Crystals of space group R-3m that contain antimony: computed volume per atom and density

For 11 crystals of space group R-3m that contain antimony, the volume per atom and density were computed with PET-OMat-S in UPET. The table shows them. For completeness: the mean atomic mass is derived from the formula alone.

| crystal | volume per atom (Å³) | mean atomic mass (u) | density (g/cm³) |
|---|---|---|---|
| NaSbN2 | 12.9 | 43.2 | 5.6 |
| CuSbS2 | 19.0 | 62.4 | 5.4 |
| BSb | 18.8 | 66.3 | 5.8 |
| AgSbS2 | 21.5 | 73.4 | 5.7 |
| CaGa2Sb2 | 28.9 | 84.6 | 4.9 |
| AuSbS2 | 21.0 | 95.7 | 7.6 |
| Nb3Sb2 | 21.6 | 104.4 | 8.0 |
| Sb3As | 29.8 | 110.1 | 6.1 |
| K3Au3Sb2 | 31.8 | 119.0 | 6.2 |
| HgSbSe2 | 26.5 | 120.1 | 7.5 |
| TlSbTe2 | 35.0 | 145.3 | 6.9 |

The volume per atom ranges from 12.9 Å³ for NaSbN2 to 35.0 Å³ for TlSbTe2. There is a tendency for the mean atomic mass to be higher in crystals whose volume per atom is larger. CaGa2Sb2 and Nb3Sb2 go against this. The volume per atom of CaGa2Sb2 is larger (28.9 Å³ against 21.6 Å³), but its mean atomic mass is lower (84.6 u against 104.4 u). The same kind of exception occurs for Sb3As and HgSbSe2. Although Sb3As has the larger volume per atom of the two (29.8 Å³ against 26.5 Å³), its mean atomic mass is lower: 110.1 u against 120.1 u. Down one group, with the rest of the formula fixed, the volume per atom has no consistent direction: CuSbS2 19.0 Å³, AgSbS2 21.5 Å³, AuSbS2 21.0 Å³.